## Calculated surface energy and mean nearest-neighbour distance of films with (11-20) faces that contain molybdenum

The following table contains the calculated surface energy and mean nearest-neighbour distance for 11 films with (11-20) faces that contain molybdenum. All values were obtained with PET-OMat-S in UPET 0.3.1.

| crystal | crystal structure | film | surface energy (J/m²) | mean nearest-neighbour distance (Å) |
|---|---|---|---|---|
| CrWMo2N4(11-20) | P-3m1 | 5.6 Å | 1.91 | 2.02 |
| TaNbMo3(11-20) | R3m | 9.1 Å | 2.64 | 2.66 |
| NbMoN2(11-20) | P-6m2 | 4.4 Å | 1.57 | 2.01 |
| WMo2C3(11-20) | P-6m2 | 7.2 Å | 3.54 | 2.11 |
| TaWMoP3(11-20) | P3m1 | 4.8 Å | 2.07 | 2.42 |
| WMo3N4(11-20) | P-6m2 | 7.1 Å | 2.17 | 2.10 |
| ZrMoN2(11-20) | P-6m2 | 8.8 Å | 1.81 | 2.12 |
| RuMo(11-20) | WC type | 12.3 Å | 2.57 | 2.65 |
| HfMoN2(11-20) | P-6m2 | 7.2 Å | 1.37 | 2.07 |
| SrMoGeO6(11-20) | P312 | 5.2 Å | 0.43 | 1.84 |
| FeMo2(11-20) | CdI2 type | 4.3 Å | 2.39 | 2.50 |

In most cases, a higher surface energy was accompanied by a larger mean nearest-neighbour distance. Compared with FeMo2(11-20), WMo2C3(11-20) had a higher surface energy (3.54 J/m² against 2.39 J/m²) but a smaller mean nearest-neighbour distance (2.11 Å against 2.50 Å), contrary to the trend.